Crystals that contain silicon and their calculated band gaps

Listed below are the band gaps of 9 crystals that contain silicon. The numbers come from calculations with MVS as the method and VASP as the code. Lattice and atomic positions were taken from an earlier relaxation carried out with r2SCAN. No calculation enters the mean atomic mass, which follows from the composition given by each formula.

```
crystal              mean atomic mass (u)  band gap (eV)
TaWMo2Si4Ge4 (Imm2)                    80            0.0
ZrRuSi (Ima2)                          73            0.0
NiSiGe (P4/mmm)                        53            0.0
NiSi2 (fluorite)                       38            0.0
SnSiO4 (F-43m)                         35            4.3
Si3SnO8 (P-4m2)                        28            4.8
Si3N4 (P6_3/m)                         20            5.3
SiO2 (P3_221)                          20            7.1
SiO2 (Fd-3m)                           20            6.6
```

The mean atomic mass and the band gap move mostly in opposite directions: a higher mean atomic mass usually goes with a smaller band gap.